Calculated transverse speed of sound, entropy at 298 K, formation energy and shear modulus of crystals of space group P-43m

Calculations with PBEsol in VASP supply the transverse speed of sound, entropy at 298 K, formation energy and shear modulus of the 15 crystals of space group P-43m shown below.

| crystal | transverse speed of sound (km/s) | entropy at 298 K (J/(K·mol of atoms)) | formation energy (eV/atom) | shear modulus (GPa) |
|---|---|---|---|---|
| GeC7 | 8.4 | 5.6 | 0.68 | 320.98 |
| GaB3N4 | 7.2 | 6.8 | −0.87 | 239.88 |
| Si4GeC3 | 5.4 | 13.8 | 0.19 | 106.42 |
| Si7C | 5.3 | 17.9 | 0.17 | 69.99 |
| Si7Ge | 4.7 | 21.0 | 0.01 | 60.23 |
| Ga3InP4 | 3.2 | 27.8 | −0.33 | 45.77 |
| Nb4Fe3RuSb4 | 3.0 | 28.5 | −0.40 | 81.32 |
| ZrTi3Ni4Sn4 | 3.1 | 29.4 | −0.62 | 74.45 |
| Mg4Ni3AgSb4 | 2.7 | 33.2 | −0.39 | 44.19 |
| Mg4AgPd3Sb4 | 2.2 | 36.2 | −0.54 | 31.61 |
| Mg4Ag3PdSb4 | 2.1 | 37.6 | −0.36 | 28.55 |
| Mg4AgAu3Sb4 | 1.8 | 39.5 | −0.40 | 24.60 |
| Lu3YPt4Sb4 | 2.2 | 39.8 | −1.19 | 53.95 |
| Cu4IBr3 | 1.6 | 44.2 | −0.32 | 13.82 |
| Cd4Te3Se | 1.6 | 46.5 | −0.41 | 14.33 |

The 3 crystals that contain carbon have a mean transverse speed of sound of 6.4 km/s, while the remaining crystals have a mean of 3.0 km/s. In general, a higher entropy at 298 K is accompanied by a lower transverse speed of sound, though the relation is not strict. An exception is found in Lu3YPt4Sb4 and Mg4Ag3PdSb4. The entropy at 298 K of Lu3YPt4Sb4 is higher (39.8 J/(K·mol of atoms) against 37.6 J/(K·mol of atoms)), but its transverse speed of sound, at 2.2 km/s, is higher than that of Mg4Ag3PdSb4, at 2.1 km/s.